**Crystals of the Cu3Au type: calculated elastic constant C12 and density**

Using SIESTA at the PBE level, we have calculated the elastic constant C12 and density of 8 crystals of the Cu3Au type. The results are collected in the table below.

| crystal | C12 (GPa) | density (g/cm³) |
|---|---|---|
| Fe3Pt | 204 | 11.56 |
| Pd3Pt | 180 | 14.03 |
| MnPt3 | 180 | 17.50 |
| AgPt3 | 173 | 17.97 |
| Cu3Pt | 150 | 12.41 |
| Zn3W | 125 | 11.14 |
| InAg3 | 78 | 9.48 |
| Mg3Al | 32 | 1.96 |

- The highest density in the table belongs to AgPt3 (17.97 g/cm³), and the lowest to Mg3Al (1.96 g/cm³).
- In broad terms, the elastic constant C12 tends to be higher where the density is higher.
- AgPt3 and Fe3Pt run counter to this tendency. The density of AgPt3 (17.97 g/cm³) exceeds that of Fe3Pt (11.56 g/cm³), whereas the elastic constant C12 of AgPt3 (173 GPa) is lower than that of Fe3Pt (204 GPa).
- A mean density of 14.69 g/cm³ is obtained for the 5 crystals that contain platinum, as opposed to 7.53 g/cm³ for the rest of the set.